# Band gaps across crystals that contain oxygen

This table gives calculated band gaps for 9 crystals that contain oxygen. The calculations used PBEsol and were run in Elk. Relaxation of the structures was done separately, with r2SCAN. Mean atomic masses were taken from the formulas rather than calculated.

| crystal | mean atomic mass (u) | band gap (eV) |
|---|---|---|
| Li2O (antifluorite) | 9.96 | 4.89 |
| LiO (rock salt) | 11.47 | 0.00 |
| AlO (I4/mmm) | 21.49 | 2.60 |
| SrO2 (I4/mmm) | 39.87 | 2.80 |
| CuWO4 (P-1) | 51.90 | 0.00 |
| AlBiO3 (R3c) | 56.79 | 2.84 |
| Ba2ZrHfO6 (P4/mmm) | 64.04 | 3.25 |
| LaLuO3 (P3m1) | 72.38 | 4.00 |
| Lu2O3 (R3m) | 79.59 | 2.61 |

AlO and Lu2O3 have nearly the same band gap (2.60 eV and 2.61 eV) but clearly different mean atomic mass (21.49 u and 79.59 u). In this set, the band gap and the mean atomic mass seem to vary independently of each other.